Below are the change in volume per atom, distance to the site's neighbours and substitution energy for 13 point defects in crystals that contain niobium. All values were calculated with PBE using the unnamed plane-wave code.

```
crystal	crystal structure	defect	change in volume (%)	mean distance to neighbours (Å)	substitution energy (eV)
Ti5Nb	P6/mmm	Zr-doped, cell of 36 atoms	1.1	3.046	0.210
Nb3Ge	Pm-3n	Mo-doped, cell of 32 atoms	-0.6	2.978	-0.014
HfNbAl6	C2/m	Ge-doped, cell of 24 atoms	-0.3	2.898	0.140
TiTaNbSi6	P2	In-doped, cell of 36 atoms	1.9	2.787	1.854
TaNb2P3	P-6m2	Hf-doped, cell of 24 atoms	1.1	2.593	-0.001
Li2TaNbO6	R3	Hg-doped, cell of 40 atoms	3.9	2.515	5.891
TaNbC	P2/m	Sn-doped, cell of 24 atoms	1.1	2.506	3.174
TaNbC2	P-6m2	Pb-doped, cell of 36 atoms	2.4	2.361	6.303
Ta3Nb2C5	R-3m	Zr-doped, cell of 40 atoms	0.7	2.290	-0.754
TaNbN2	Imm2	O-doped, cell of 32 atoms	0.1	2.258	-0.781
TiNb3N4	Imm2	Hf-doped, cell of 32 atoms	1.3	2.252	0.294
Hf2Nb3WN6	P3m1	V-doped, cell of 48 atoms	-0.6	2.176	-2.190
NbSiC2	P3m1	Sc-doped, cell of 32 atoms	0.6	2.149	-0.034
```

On the whole, the change in volume per atom is larger where the substitution energy is higher. Ge-doped HfNbAl6 goes against this tendency. Its substitution energy is higher than that of Zr-doped Ta3Nb2C5 (0.140 eV against -0.754 eV), yet its change in volume per atom, -0.3 %, is smaller than the 0.7 % of Zr-doped Ta3Nb2C5. All defects here are neutral. Their energies refer to atoms exchanged with the pure elements.